# Band gap, electron affinity and mean nearest-neighbour distance of films with (110) faces, computed values

The band gap, electron affinity and mean nearest-neighbour distance of the 7 films with (110) faces in the following table are calculated values, obtained with PBEsol as implemented in VASP.

```
crystal         crystal structure                     film  band gap (eV)  electron affinity (eV)  mean nearest-neighbour distance (Å)
ZnCdTe2(110)                I-42d                    8.9 Å           1.60                   3.652                                 2.64
MgCdS2(110)                P4/mmm                   15.9 Å           0.22                   4.634                                 2.61
ZrCoBi(110)          half-Heusler                    8.7 Å           0.23                   3.858                                 2.53
ScAl2InN4(110)               Imma                    8.7 Å           1.44                   2.945                                 2.07
Al5Ga2N7(110)                   –  11 Å, Ga at the surface           2.42                   3.591                                 1.87
Ga2AsN(110)                  C2/m                    3.4 Å           0.37                   4.250                                 1.87
BaO2(110)                  I4/mmm                   13.3 Å           2.17                   1.054                                 1.87
```

Among the entries, Al5Ga2N7(110) has the largest band gap at 2.42 eV, while MgCdS2(110) has the smallest, at 0.22 eV. The electron affinity and the band gap tend to move in opposite directions: where the electron affinity is larger, the band gap is mostly smaller. ZnCdTe2(110) and ScAl2InN4(110) go against this: ZnCdTe2(110) has the larger electron affinity of the two (3.652 eV against 2.945 eV), yet its band gap is larger (1.60 eV against 1.44 eV).